Table of volume per atom, band gap and density for crystals of four elements

This table gives the volume per atom, band gap and density of 12 crystals of four elements as calculated with BLYP in SIESTA. No calculation enters the mean atomic mass, which follows from the composition given by each formula.

| crystal | mean atomic mass (u) | volume per atom (Å³) | band gap (eV) | density (g/cm³) |
|---|---|---|---|---|
| AlB2PN2 (P3m1) | 18 | 10.12 | 0.6 | 2.944 |
| NbMo3C2N2 (Pm) | 54 | 11.01 | 0.0 | 8.157 |
| TaNb4VN6 (P-6) | 57 | 11.69 | 0.0 | 8.137 |
| InCuH2O2 (P-4m2) | 35 | 11.90 | 0.0 | 4.938 |
| Cu6PdRhN2 (P4/mmm) | 62 | 12.23 | 0.0 | 8.397 |
| AlInCu2O4 (P-3m1) | 42 | 12.83 | 0.5 | 5.387 |
| CrOsW2O12 (Imm2) | 50 | 13.93 | 0.0 | 5.976 |
| NaLaHf2O6 (I-42m) | 61 | 13.98 | 3.7 | 7.304 |
| TiSnPb2O6 (P4/mmm) | 68 | 13.98 | 1.3 | 8.040 |
| CaHf2PbO6 (Pmm2) | 70 | 14.82 | 3.1 | 7.847 |
| BaHfSi3O9 (P-6c2) | 39 | 14.91 | 4.7 | 4.328 |
| MgZrAlIr (F-43m) | 84 | 17.46 | 0.8 | 7.960 |

As a rule, where the volume per atom is larger, the band gap is larger too. The volume per atom of Cu6PdRhN2 is larger than that of AlB2PN2, 12.23 Å³ compared with 10.12 Å³, and still its band gap is smaller: 0.0 eV for Cu6PdRhN2, 0.6 eV for AlB2PN2.

The largest volume per atom in this set belongs to MgZrAlIr (17.46 Å³) and the smallest to AlB2PN2 (10.12 Å³). With a volume per atom of 13.93 Å³ for CrOsW2O12 and 13.98 Å³ for NaLaHf2O6, the two crystals are almost alike in this respect, yet their band gap differs markedly, 0.0 eV compared with 3.7 eV. A mean volume per atom of 11.26 Å³ is found for the 4 crystals that contain nitrogen, compared with 14.23 Å³ for all others.